The table below lists the density of states near the Fermi level and volume per atom of 10 crystals of the Cu3Au type, calculated with MS2 in GPAW 26.7.0. The mean atomic mass in the table is not a calculated result but follows directly from the chemical formula.

```
crystal	DOS within 0.2 eV of the Fermi level (states/eV per atom)	mean atomic mass (u)	volume per atom (Å³)
Mn3Ge	1.160	59.4	12.112
ZnPt3	0.820	162.7	14.425
MnPt3	0.720	160.0	14.585
Zr3Cu	1.239	84.3	19.599
Cu3Pt	0.493	96.4	12.285
Pt3Sn	0.301	176.0	15.942
Cu3Pd	0.378	74.3	12.210
Fe3Ge	0.551	60.0	11.787
Cu3Au	0.249	96.9	12.826
MnNi3	0.496	57.8	11.009
```

On the whole, the mean atomic mass follows the volume per atom. Where the volume per atom is larger, the mean atomic mass is usually higher too. Not every pair follows it, however. For Zr3Cu the volume per atom is 19.599 Å³ and for ZnPt3 it is 14.425 Å³, so Zr3Cu has the larger volume per atom, but its mean atomic mass of 84.3 u is lower than the 162.7 u found for ZnPt3. The volume per atom ranges from 11.009 Å³ for MnNi3 to 19.599 Å³ for Zr3Cu.